## Crystals that contain cadmium: band gaps

For 12 crystals that contain cadmium, the table gives the band gaps as calculated with WC in GPAW 26.7.0. The structures used here are those relaxed with PBEsol. Mean atomic masses are obtained from the formulas, independently of any calculation.

```
crystal,band gap (eV),mean atomic mass (u)
CdSnSe2 (R-3m),0.0,97
MnCdTe2 (P-3m1),0.0,106
HgCdTe2 (R3m),0.0,142
GaCdCu (Pmmm),0.0,82
CdO (rock salt),0.0,64
CdAs2 (I4_122),0.2,87
ZnCd2Se3 (P3m1),0.5,88
Cd2SeS (P3m1),0.6,84
ZnBe2Cd3Se6 (P1),1.2,75
V2ZnCdO7 (C2/m),2.1,36
MgAlGa3CdO8 (R3m),2.5,36
CdP2O6 (C2/m),3.0,30
```

For the 4 crystals that contain oxygen, the band gap averages 1.9 eV, compared with 0.3 eV for all others. A larger band gap generally goes with a lower mean atomic mass. ZnCd2Se3 and CdO run against this tendency. ZnCd2Se3 has the larger band gap, 0.5 eV against 0.0 eV, but its mean atomic mass, 88 u, is higher than the 64 u of CdO.